Crystals that contain tellurium, calculated formation energy and maximum atomic spin moment

The table lists 17 crystals that contain tellurium with their formation energy and maximum atomic spin moment, calculated with PBEsol in GPAW 26.7.0. The mean atomic mass requires no calculation beyond the formula.

```
crystal             formation energy (eV/atom)  max. spin moment of an atom (μB)  mean atomic mass (u)
LaCeSb2Te2 (P4mm)                       −1.219                              0.55                129.62
MnPb2TeSe2 (P3m1)                       −0.317                              4.12                125.81
Ba2FeTe3 (P-6)                          −0.644                              3.11                118.88
Zr2FeBiTe2 (P-4m2)                      −0.480                              2.37                117.08
AgMo2Te4 (spinel)                        0.125                              1.82                115.74
MnZnCd2Te4 (Cm)                         −0.248                              4.10                106.94
TiMnIn2Te4 (I-42m)                      −0.215                              3.86                105.36
Sr2TiMnTe6 (P-3m1)                      −0.777                              3.02                104.36
Mn2AgTe4 (spinel)                       −0.104                              3.10                104.02
MnCdTeSe (R3m)                          −0.220                              4.20                 93.48
Mn2ZnTe3 (P-3m1)                        −0.012                              3.66                 93.01
VTe (Cmcm)                              −0.219                              1.85                 89.27
MnCuTeSe (Cm)                           −0.099                              3.57                 81.26
MgMnTeSe (Cm)                           −0.518                              4.06                 71.45
Mn2TeS (Cm)                             −0.224                              3.57                 67.38
VTeO (Cmmm)                             −1.191                              1.67                 64.85
FeTeO4F (C2/c)                          −1.092                              4.01                 38.06
```

- The largest maximum atomic spin moment in the table is found for MnCdTeSe (4.20 μB), the smallest for LaCeSb2Te2 (0.55 μB).
- No tendency linking the maximum atomic spin moment to the formation energy can be made out from these values.
- A mean maximum atomic spin moment of 3.73 μB is found for the 10 crystals that contain manganese, against 2.20 μB for the rest.